**Crystals that contain boron: formation energy, density of states near the Fermi level and density**

In this section I turn to 10 crystals that contain boron. Their formation energy, density of states near the Fermi level and density, as listed below, come from calculations with PBE that I carried out in CP2K. I have included the mean atomic mass for reference. It is taken from the formula, not computed.

| crystal | formation energy (eV/atom) | DOS within 0.2 eV of the Fermi level (states/eV per atom) | mean atomic mass (u) | density (g/cm³) |
|---|---|---|---|---|
| LuB6 (Pm-3m) | -0.29 | 0.12 | 34.3 | 5.9 |
| TiB2 (P6/mmm) | -1.07 | 0.13 | 23.2 | 4.5 |
| Ga2BC2 (I4/mmm) | 0.68 | 0.15 | 34.9 | 5.1 |
| InSiB (P6_3/mmc) | 0.32 | 0.24 | 51.2 | 4.8 |
| B2SbN (P3m1) | 0.84 | 0.24 | 39.3 | 5.3 |
| LuB2 (P6/mmm) | -0.70 | 0.29 | 65.5 | 9.7 |
| Li2BC2 (I4/mmm) | 0.70 | 0.29 | 9.7 | 1.6 |
| Sc2BC2 (I4/mmm) | -0.64 | 0.38 | 24.9 | 3.5 |
| W2SiB (P-6m2) | -0.04 | 0.62 | 101.6 | 12.9 |
| MnFeB (Fmmm) | -0.29 | 0.79 | 40.5 | 7.3 |

The density ranges from 1.6 g/cm³ for Li2BC2 to 12.9 g/cm³ for W2SiB. On the whole, crystals with a higher mean atomic mass also have a higher density, although the rule is not without exceptions. Consider InSiB and LuB6. The mean atomic mass is 51.2 u for InSiB and 34.3 u for LuB6, so InSiB has the higher mean atomic mass. Its density, however, is lower: 4.8 g/cm³, as against 5.9 g/cm³. One might expect InSiB, with its heavier atoms, to be denser than LuB6. It is not, because each atom in InSiB occupies 17.86 Å³, compared with 9.69 Å³ in LuB6, and this extra volume more than offsets the extra mass. The volumes here come from PBE, which usually overestimates them slightly. The densities are therefore slightly underestimated.